Density of states near the Fermi level and work function for a set of films that contain silicon

Below are 11 films that contain silicon. Their density of states near the Fermi level and work function come from PBE calculations run in SIESTA. Structural relaxation was done first, with LDA, and the calculations here were run on the resulting structures.

| crystal | crystal structure | film | DOS within 0.2 eV of the Fermi level (states/eV per atom) | work function (eV) |
|---|---|---|---|---|
| Si2Ge5C(11-20) | P3m1 | 5.6 Å | 0.3 | 4.59 |
| NbSiC2(10-10) | P6_3mc | 13.7 Å | 0.4 | 3.39 |
| W3Si4Ge2(100) | C2/m | 5.9 Å | 0.4 | 4.74 |
| PtW3Si3Ge2(100) | – | 12 Å, Pt at the surface | 0.5 | 4.22 |
| CoNiSi4(11-20) | R-3m | 5.6 Å | 0.6 | 4.71 |
| Hf2Si(101) | – | 10 Å, Si at the surface | 0.6 | 3.10 |
| TiSiGe(010) | Fdd2 | 10.7 Å | 0.6 | 3.68 |
| PdPtSi2(100) | Pmn2_1 | 3.5 Å | 0.6 | 4.84 |
| CoSi2(111) | fluorite | 9.2 Å | 0.7 | 5.06 |
| Hf10Al2Si3(101) | – | 10 Å, Al at the surface | 0.8 | 3.35 |
| Ti3Mo2Si5(010) | – | 10 Å, Mo at the surface | 0.9 | 4.02 |

Sorted by work function, the crystals show no clear pattern in their densities of states near the Fermi level. Split by whether they contain germanium, the crystals give mean densities of states near the Fermi level of 0.5 states/eV per atom (the 4 that do) and 0.7 states/eV per atom (the rest). No crystal here has a density of states near the Fermi level above that of Ti3Mo2Si5(010), which is 0.9 states/eV per atom, and none has one below that of Si2Ge5C(11-20), which is 0.3 states/eV per atom.